Listed here are minimum optical phonon frequency and Poisson's ratio for 9 crystals that contain platinum. They were obtained from calculations with MACE at the MACE-MPA-0 level.

| crystal | structure | min. optical phonon at Γ (cm⁻¹) | Poisson's ratio |
|---|---|---|---|
| PtBi2 | I4/mmm | 33 | 0.41 |
| Ni3Pt5 | Cmm2 | 74 | 0.36 |
| Pt4SiGe3 | Pm | 27 | 0.36 |
| Cu3AgPt | R3m | 48 | 0.34 |
| Ti2NiPtGe2 | R3m | 92 | 0.33 |
| LiMgPtSn | F-43m | 113 | 0.32 |
| Mn2FeCu4Pt | Pmm2 | 102 | 0.32 |
| Fe2PdPt | Pmmm | 93 | 0.31 |
| Ti2PdPtSi2 | Pmn2_1 | 84 | 0.30 |

In this table the minimum optical phonon frequency is highest for LiMgPtSn and lowest for Pt4SiGe3, with values of 113 cm⁻¹ and 27 cm⁻¹. There is a tendency for the minimum optical phonon frequency to be lower in crystals whose Poisson's ratio is higher, with some exceptions. A counterexample is LiMgPtSn against Ti2PdPtSi2: its Poisson's ratio is higher (0.32 against 0.30), but its minimum optical phonon frequency of 113 cm⁻¹ is higher than the 84 cm⁻¹ of Ti2PdPtSi2.